# Calculated band gap, energy above the bulk and electron affinity of sheets that contain selenium

This table summarises the band gap, energy above the bulk and electron affinity of 9 sheets that contain selenium. The values are not measured but were calculated with rev-vdW-DF2 in Quantum ESPRESSO 7.5.

| crystal | band gap (eV) | energy above the bulk (J/m²) | electron affinity (eV) |
|---|---|---|---|
| Ge3SnSe4 | 0.93 | 0.43 | 3.92 |
| Sc2Te2Se | 0.15 | 0.35 | 5.20 |
| ZrHf4Se10 | 0.46 | 0.33 | 5.31 |
| ZrHf2Se6 | 0.41 | 0.32 | 5.29 |
| PbBi2Se4 | 0.50 | 0.31 | 5.31 |
| Ga2SeS | 1.62 | 0.26 | 4.26 |
| AlIn2Se3 | 1.33 | 0.26 | 4.52 |
| GaSe | 1.38 | 0.25 | 4.31 |
| Mg2Al2Se5 | 1.29 | 0.24 | 3.91 |

The energy above the bulk and the band gap move in opposite directions in most cases, though not in every pair of crystals. Ge3SnSe4 departs from this trend. Its energy above the bulk is higher than that of ZrHf2Se6 (0.43 J/m² against 0.32 J/m²), yet its band gap is larger (0.93 eV against 0.41 eV). Within this set, the highest energy above the bulk belongs to Ge3SnSe4 (0.43 J/m²), while the lowest energy above the bulk is found for Mg2Al2Se5 (0.24 J/m²).